Each of the 12 films that contain arsenic in the table was calculated with PBEsol in VASP, and the columns give the resulting ionisation energy and surface energy.

<table>
<tr><th>crystal</th><th>crystal structure</th><th>film</th><th>ionisation energy (eV)</th><th>surface energy (J/m²)</th></tr>
<tr><td>AlInAs2(11-20)</td><td>R3m</td><td>8.3 Å</td><td>5.203</td><td>0.62</td></tr>
<tr><td>LiBeAs(100)</td><td>P4/nmm</td><td>11.2 Å</td><td>4.168</td><td>0.69</td></tr>
<tr><td>Ga3SbAsP(11-20)</td><td>P3m1</td><td>4.1 Å</td><td>5.199</td><td>0.49</td></tr>
<tr><td>Ga2InSbAs2(11-20)</td><td>P3m1</td><td>6.3 Å</td><td>4.825</td><td>0.58</td></tr>
<tr><td>AlGa2In2As5(100)</td><td>Imm2</td><td>6.2 Å</td><td>4.917</td><td>0.68</td></tr>
<tr><td>CoAs2(010)</td><td>P2_1/c</td><td>11.6 Å</td><td>4.978</td><td>1.48</td></tr>
<tr><td>GaIn2AsP2(010)</td><td>Imm2</td><td>12.3 Å</td><td>4.971</td><td>0.71</td></tr>
<tr><td>B2AsN(010)</td><td>C2/m</td><td>5.3 Å</td><td>5.214</td><td>1.02</td></tr>
<tr><td>In2AgAsSe2(100)</td><td>I-4m2</td><td>4.3 Å</td><td>4.641</td><td>0.37</td></tr>
<tr><td>Al4SbAs2P(010)</td><td>Cm</td><td>6.1 Å</td><td>5.287</td><td>0.79</td></tr>
<tr><td>GaAlAs2(11-20)</td><td>P3m1</td><td>12.0 Å</td><td>5.221</td><td>0.68</td></tr>
<tr><td>MgGeAsP(11-20)</td><td>R3m</td><td>4.0 Å</td><td>5.539</td><td>0.33</td></tr>
</table>

No clear tendency links the ionisation energy of these crystals to their surface energy. For the 4 crystals that contain phosphorus, the mean ionisation energy comes to 5.249 eV. The remaining crystals average 4.896 eV.

The highest ionisation energy in the table belongs to MgGeAsP(11-20) (5.539 eV), the lowest to LiBeAs(100) (4.168 eV). Almost the same ionisation energy (5.199 eV for Ga3SbAsP(11-20), 5.214 eV for B2AsN(010)) goes with a clearly different surface energy (0.49 J/m² against 1.02 J/m²).